Logged here are 20 crystals that contain chromium with their maximum atomic spin moments, computed at the PBEsol level using FLEUR MaX-R8.1. No calculation was needed for the mean atomic mass, which is fixed by the formula.

| crystal | structure | mean atomic mass (u) | max. spin moment of an atom (μB) |
|---|---|---|---|
| CrPtTe4 | P-3m1 | 126.25 | 2.9 |
| CrCoSb4 | P2/m | 99.66 | 1.9 |
| Hf4CrN5 | I4/m | 83.60 | 1.9 |
| Hf4Cr3N7 | C2/m | 69.14 | 2.4 |
| Cr2Se3 | R-3 | 68.18 | 2.8 |
| CrWN2 | R-3m | 65.96 | 2.4 |
| Cr2HgS4 | spinel | 61.83 | 2.8 |
| CrFe2 | Fmmm | 54.56 | 2.0 |
| Nb2Cr3WN6 | Cmmm | 50.81 | 2.3 |
| HfTiCr2N4 | P2/m | 48.30 | 2.1 |
| NbCrN2 | P4/mmm | 43.23 | 2.3 |
| Cr2NiS4 | spinel | 41.56 | 2.4 |
| MnCr3Si4 | R3 | 40.41 | 0.9 |
| Cr2CuO4 | spinel | 33.08 | 2.4 |
| Cr4C3N | Pm-3m | 32.25 | 1.4 |
| Cr2FeO4 | spinel | 31.98 | 3.2 |
| TiCr4C5 | R-3m | 31.59 | 1.3 |
| Ti3CrN4 | Pm-3m | 31.45 | 2.1 |
| Li2Cr3TeO8 | R-3m | 30.39 | 2.5 |
| Li2Cr3SeO8 | R-3m | 26.92 | 2.4 |

As far as this table goes, knowing the mean atomic mass of a crystal tells one little about its maximum atomic spin moment. Mean maximum atomic spin moment: 2.6 μB for the 4 crystals that contain oxygen, 2.1 μB for all the others. Of the crystals listed, Cr2FeO4 has the largest maximum atomic spin moment, at 3.2 μB, whilst MnCr3Si4 has the smallest, at 0.9 μB.

A caution: some of these crystals exist only on paper, and calculations like these cannot show whether they can be made.